The table below gives the density of states near the Fermi level and work function of 8 films with (110) faces, which I calculated with PBEsol+SOC in VASP 6.6.1. The crystal structures were relaxed beforehand with PBEsol.

```
crystal,crystal structure,film,DOS within 0.2 eV of the Fermi level (states/eV per atom),work function (eV)
FeSi(110),–,"14 Å, Fe at the surface",0.40,5.03
Mn2PdPt(110),Pmmm,4.4 Å,0.46,4.57
Mn2Fe5Si7(110),–,"14 Å, Mn at the surface",0.48,4.86
Al13Co6Ni3Ag2Ir6(110),–,"8 Å, Ag at the surface",0.57,4.49
Al5Co2NiIr2(110),–,"8 Å, Al at the surface",0.60,4.48
Mn2GaCo(110),F-43m,4.0 Å,0.66,4.31
FeNi(110),P4/mmm,7.0 Å,1.03,4.73
Fe(110),bcc,5.9 Å,1.18,5.03
```

The density of states near the Fermi level ranges from 0.40 states/eV per atom for FeSi(110) to 1.18 states/eV per atom for Fe(110). The work function and the density of states near the Fermi level do not follow each other in any clear way here.